For 13 crystals that contain iron, the mean nearest-neighbour distance and net spin moment per atom were calculated with PBEsol. The calculations were done in VASP 6.6.1. The table shows the results.

| crystal | structure | mean nearest-neighbour distance (Å) | net moment per atom (μB) |
|---|---|---|---|
| MgFe2O4 | I4_1/amd | 1.9818 | 0.000 |
| HfFePb | P-62m | 2.6697 | 0.423 |
| FeNiRu2 | C2/m | 2.5423 | 0.518 |
| Fe3NiP2 | Pmn2_1 | 2.1712 | 0.624 |
| BaFe2SnO6 | P4/mmm | 2.0554 | 0.630 |
| TaFe3 | Cu3Au type | 2.5645 | 0.713 |
| ZnFeNi2 | Pmmm | 2.4758 | 0.873 |
| FeNi2Pt | Pmma | 2.4646 | 1.173 |
| MnFe2Ni3 | P2/m | 2.4474 | 1.458 |
| Fe2NiPd | P3m1 | 2.5115 | 1.560 |
| AlFe2Co3 | P-3m1 | 2.4209 | 1.596 |
| Fe5Co2Ni2Pd | P4/mmm | 2.4419 | 1.864 |
| MnFe6Co5 | Pmmm | 2.4224 | 2.178 |

The mean nearest-neighbour distance does not show a clear connection to the net spin moment per atom here. The 3 crystals that contain cobalt have a mean net spin moment per atom of 1.879 μB. The other crystals have a mean net spin moment per atom of 0.797 μB. Of all crystals in the table, MnFe6Co5 has the largest net spin moment per atom, at 2.178 μB. MgFe2O4 has the smallest net spin moment per atom, at 0.000 μB.